The values below are calculated, not measured. They give the surface energy, mean nearest-neighbour distance and density of states near the Fermi level of 7 films that contain gallium, from PBE runs in GPAW.

| crystal | crystal structure | film | surface energy (J/m²) | mean nearest-neighbour distance (Å) | DOS within 0.2 eV of the Fermi level (states/eV per atom) |
|---|---|---|---|---|---|
| MnGaNi2(100) | I4/mmm | 3.8 Å | 1.726 | 2.45 | 0.599 |
| MnGaFePt(110) | F-43m | 6.3 Å | 1.607 | 2.56 | 1.099 |
| ZrGa3(100) | I4/mmm | 3.9 Å | 1.409 | 2.67 | 0.729 |
| ZrGa2(010) | Cmmm | 6.5 Å | 1.170 | 2.83 | 0.374 |
| SrGa2In2(010) | Imm2 | 9.8 Å | 0.470 | 2.90 | 0.436 |
| GaSb(100) | I-4m2 | 16.6 Å | 0.320 | 2.85 | 0.437 |
| GaSn(100) | I-4m2 | 13.9 Å | 0.283 | 2.88 | 0.354 |

- SrGa2In2(010) has the largest mean nearest-neighbour distance in the table, 2.90 Å. MnGaNi2(100) has the smallest, 2.45 Å.
- Crystals with a higher surface energy mostly have a smaller mean nearest-neighbour distance. There are exceptions.
- GaSb(100) and SrGa2In2(010) are a counterexample. With 0.470 J/m² against 0.320 J/m², SrGa2In2(010) has the higher surface energy. But its mean nearest-neighbour distance is larger: 2.90 Å, against 2.85 Å for GaSb(100).